Calculated quantities: band gaps. Set: 15 crystals that contain germanium. Method: HSE03. Program: the unnamed code. Atomic positions and cell parameters were taken from a preceding rVV10 relaxation. Mean atomic masses are obtained from the formulas, not from the calculations.

| crystal | band gap (eV) | mean atomic mass (u) |
|---|---|---|
| Au2Ge2Te5 (P-3m1) | 0.000 | 130.80 |
| InGe2SbTe5 (P3m1) | 0.320 | 113.32 |
| Ga2GeTe4 (R3m) | 0.000 | 103.21 |
| GeTe (R3m) | 0.850 | 100.11 |
| GeTe (rock salt) | 0.645 | 100.11 |
| Sc2Ge2Te5 (P-3m1) | 0.991 | 97.02 |
| Sc2GeTe4 (R3m) | 0.000 | 96.13 |
| In2GeTe2S2 (R3m) | 0.000 | 88.80 |
| Ge3SnTeSe3 (Pm) | 0.924 | 87.64 |
| Ge6Sn2TeSe6S (Cm) | 1.098 | 81.67 |
| Ge3Sn5O8 (Cm) | 1.140 | 58.71 |
| Cd5Ge3O8 (Cm) | 0.626 | 56.75 |
| GeS (rock salt) | 0.267 | 52.34 |
| GeS (NiAs type) | 0.000 | 52.34 |
| MgGe2PbO5 (P3m1) | 0.000 | 50.75 |

A close match in mean atomic mass between Sc2Ge2Te5 and Sc2GeTe4 (97.02 u, 96.13 u) is accompanied by a clear difference in band gap (0.991 eV, 0.000 eV). The values of mean atomic mass and band gap in the table are not related in a clear way. The 3 crystals that contain tin have a mean band gap of 1.054 eV. The others have a mean of 0.308 eV. It cannot be concluded from these calculations that all of these crystals can be made. Some exist only on paper.